### Calculated shear modulus, mean nearest-neighbour distance and minimum optical phonon frequency of crystals of the Cu3Au type

We calculated shear modulus, mean nearest-neighbour distance and minimum optical phonon frequency for 12 crystals of the Cu3Au type with CHGNet 0.3.0. The chgnet package was used for all runs. The results are listed below.

| crystal | shear modulus (GPa) | mean nearest-neighbour distance (Å) | min. optical phonon at Γ (cm⁻¹) |
|---|---|---|---|
| Ni3Si | 45.7 | 2.47 | 111.70 |
| Ni3Sb | 37.9 | 2.63 | 87.99 |
| GaNi3 | 34.6 | 2.53 | 125.94 |
| Ni3Ge | 33.6 | 2.52 | 100.98 |
| Cu3Pd | 30.1 | 2.63 | 105.08 |
| AlPt3 | 28.8 | 2.78 | 41.80 |
| ZnPt3 | 28.8 | 2.78 | 65.18 |
| NbRu3 | 17.3 | 2.77 | 43.81 |
| ZnAg3 | 15.1 | 2.90 | 78.94 |
| MgAg3 | 13.7 | 2.95 | 72.61 |
| LuIn3 | 5.5 | 3.26 | 33.32 |
| YIn3 | 5.1 | 3.29 | 19.53 |

A higher shear modulus tends to go with a smaller mean nearest-neighbour distance. This is a tendency, not a strict rule. Ni3Sb and Ni3Ge go against this tendency. Ni3Sb has the higher shear modulus of the two (37.9 GPa against 33.6 GPa). Yet its mean nearest-neighbour distance is larger: 2.63 Å against 2.52 Å.